Defect formation energy and outward shift of the neighbours of point defects in crystals that contain carbon

Each row is one of 9 point defects in crystals that contain carbon, and the columns give its defect formation energy and outward shift of the neighbours as calculated with MACE-MPA-0 using MACE 0.3.16.

| crystal | crystal structure | defect | defect formation energy (eV) | mean outward shift of neighbours (Å) |
|---|---|---|---|---|
| Ti2TaNbC4 | R3m | Nb-on-Ti antisite (site 2 of 2), cell of 32 atoms | 0.658 | 0.025 |
| Si3Ge2C | P3m1 | Ge-on-Si antisite (next to 3 C and 1 Ge), cell of 24 atoms | 0.009 | 0.086 |
| TiNbC2 | R-3m | Nb vacancy, cell of 27 atoms | 5.963 | 0.064 |
| SiC | P6_3mc | Si-on-C antisite (site 2 of 2), cell of 32 atoms | 4.013 | 0.245 |
| TaNbSi2C4 | P3m1 | Nb-on-Si antisite (site 1 of 2), cell of 32 atoms | 0.582 | 0.153 |
| V2Si3C5 | P3m1 | Si vacancy (site 2 of 3), cell of 39 atoms | 5.344 | 0.244 |
| Ti3CN2 | P2_1/m | Ti vacancy (next to 2 C and 4 N), cell of 23 atoms | 5.142 | 0.066 |
| Ti8C5 | R-3m | Ti vacancy (4-fold site), cell of 25 atoms | 5.147 | 0.061 |
| Hf2SnC | P6_3/mmc | Sn vacancy, cell of 31 atoms | 2.143 | −0.001 |

Among these crystals, the Ge-on-Si antisite in Si3Ge2C has the lowest defect formation energy (0.009 eV) and the Nb vacancy in TiNbC2 the highest (5.963 eV). Sorting by defect formation energy does not sort the crystals by outward shift of the neighbours in any clear way, so the two seem unrelated in this table. These are neutral defects, and their energies refer to exchange of atoms with the pure elements.